Formation energy, lattice parameter c and volume per atom of crystals of space group Fmmm

This table holds calculated values for 8 crystals of space group Fmmm. It gives their formation energy, lattice parameter c and volume per atom. vdW-DF-cx in SIESTA was used.

| crystal | formation energy (eV/atom) | c (Å) | volume per atom (Å³) |
|---|---|---|---|
| Co7Ir | 0.044 | 9.973 | 11.005 |
| Co7Rh | 0.054 | 9.998 | 11.007 |
| Co7Pd | 0.069 | 10.031 | 11.095 |
| In2TeSe | -0.383 | 11.690 | 30.139 |
| CoMo2 | 0.038 | 11.849 | 13.631 |
| ReMo2 | 0.072 | 13.272 | 15.252 |
| WMo2 | 0.000 | 13.357 | 15.640 |
| NbMo2 | -0.075 | 13.460 | 16.119 |

The lattice parameter c and the volume per atom tend to rise together. A larger lattice parameter c mostly goes with a larger volume per atom. The tendency does not hold for ReMo2 and In2TeSe. The lattice parameter c of ReMo2 is larger (13.272 Å, against 11.690 Å for In2TeSe). Its volume per atom is smaller (15.252 Å³, against 30.139 Å³). The lattice parameter c ranges from 9.973 Å for Co7Ir to 13.460 Å for NbMo2.